### Densities of states near the Fermi level of crystals of space group I4/mmm

I calculated the densities of states near the Fermi level of 8 crystals of space group I4/mmm with LDA, using CP2K, and the values are collected in the table below. The structures themselves come from an earlier relaxation with PBE. The mean atomic mass I list is simply worked out from the formula of each crystal.

```
crystal     mean atomic mass (u)  DOS within 0.2 eV of the Fermi level (states/eV per atom)
CaNi2Si2                    42.7                                                      0.595
ZrAl3                       43.0                                                      0.269
Zr5CN4                      52.4                                                      0.303
Na2Ti2Sb2O                  57.3                                                      0.578
KFe2As2                     60.1                                                      0.885
KIn4                        99.7                                                      0.400
TlCu2Te2                   117.3                                                      0.346
Cd2SnTe3                   121.1                                                      0.296
```

I looked for a trend between mean atomic mass and density of states near the Fermi level, but the values look scattered.